### Calculated maximum gap near the Fermi level and defect formation energy across sulfur vacancies

We compute the maximum gap near the Fermi level and defect formation energy of 16 sulfur vacancies with r2SCAN, using VASP, and collect the results in the table.

```
crystal   crystal structure                                            defect  max. gap near the Fermi level (eV)  defect formation energy (eV)
BaS2                   C2/c                       S vacancy, cell of 23 atoms                                1.93                           1.0
SnPS3                    Pc         S vacancy (site 1 of 6), cell of 39 atoms                                2.29                           1.3
MgS               rock salt                       S vacancy, cell of 31 atoms                                1.75                           1.5
AlPS4                   I-4                       S vacancy, cell of 29 atoms                                2.73                           1.9
Pb3SeS2                C2/m         S vacancy (site 1 of 3), cell of 35 atoms                                0.40                           2.6
TiS3                      –  S vacancy (4-fold site), sheet, cell of 31 atoms                                0.70                           2.7
MgCdS2                 R-3m                       S vacancy, cell of 27 atoms                                1.83                           3.0
Cd4Se3S                P3m1                       S vacancy, cell of 31 atoms                                1.48                           3.0
CdS               rock salt                       S vacancy, cell of 31 atoms                                0.25                           3.0
W2MoSeS5                  –  S vacancy (site 3 of 5), sheet, cell of 26 atoms                                0.95                           3.1
Cd3SeS2                P3m1         S vacancy (site 1 of 2), cell of 53 atoms                                1.50                           3.2
LaSc2S4I             P4/mmm                       S vacancy, cell of 31 atoms                                1.50                           3.4
Zn3Hg2S5                R3m         S vacancy (site 2 of 5), cell of 29 atoms                                0.89                           4.0
MgZn2S3               I-4m2        S vacancy (next to 4 Zn), cell of 29 atoms                                2.71                           4.2
Mg3Zn5S8                 Pm         S vacancy (site 6 of 8), cell of 31 atoms                                1.96                           4.3
NaLuSeS              I4_1md                       S vacancy, cell of 31 atoms                                1.73                           5.1
```

Of all entries, the S vacancy in NaLuSeS has the highest defect formation energy, at 5.1 eV, and the S vacancy in BaS2 has the lowest, at 1.0 eV. The defect formation energy does not follow the maximum gap near the Fermi level in any clear way here. For the 3 crystals that contain zinc, the mean defect formation energy is 4.2 eV, while the remaining crystals average 2.7 eV. A maximum gap near the Fermi level of 1.93 eV for the S vacancy in BaS2 and 1.96 eV for the S vacancy in Mg3Zn5S8 puts the two close together, but the defect formation energy sets them apart: 1.0 eV against 4.3 eV.